For 12 point defects in crystals that contain gallium, the distance to the site's neighbours and change in volume per atom were calculated with PBEsol, using CP2K. The results are given in the table below.

| crystal | crystal structure | defect | mean distance to neighbours (Å) | change in volume (%) |
|---|---|---|---|---|
| Ga3InN4 | P3m1 | 8.33% Sn | 2.12 | 3.0 |
| Ga2O3 | R-3c | 12.5% Zr | 2.12 | 6.7 |
| GaN | wurtzite | 25% Au | 2.13 | 5.9 |
| Al3Ga3PN5 | P1 | 20% S | 2.37 | 10.7 |
| GaBP2 | R3m | 14.3% Cd | 2.41 | 0.9 |
| Al2Ga2BiAs3 | Pm | S-doped, cell of 32 atoms | 2.54 | 0.2 |
| GaSb | zinc blende | Zn-doped, cell of 32 atoms | 2.62 | −0.6 |
| GaBSb2 | R3m | 14.3% Ge | 2.64 | 0.4 |
| GaIn4SbP4 | R3m | Se-doped, cell of 30 atoms | 2.70 | 1.8 |
| Al2GaAs3 | P3m1 | Te-doped, cell of 24 atoms | 2.70 | 2.8 |
| AlGaIn2Sb4 | Pmm2 | Mg-doped, cell of 32 atoms | 2.80 | −0.8 |
| GaInTe2 | I4/mcm | Pb-doped, cell of 32 atoms | 3.49 | 0.2 |

The change in volume per atom and the distance to the site's neighbours mostly move in opposite directions. A crystal with a larger change in volume per atom usually has a smaller distance to the site's neighbours. Comparing Se-doped GaIn4SbP4 with S-doped Al2Ga2BiAs3 shows an exception. The change in volume per atom of Se-doped GaIn4SbP4 is larger (1.8 % against 0.2 %), while its distance to the site's neighbours is larger (2.70 Å against 2.54 Å).

Another exception is Al3Ga3PN5 with 20% S compared with Ga3InN4 with 8.33% Sn. The change in volume per atom of Al3Ga3PN5 with 20% S is larger, at 10.7 % versus 3.0 %, but its distance to the site's neighbours (2.37 Å) is larger than that of Ga3InN4 with 8.33% Sn (2.12 Å). The 3 crystals that contain nitrogen have a mean distance to the site's neighbours of 2.21 Å. For the others, the mean is 2.67 Å.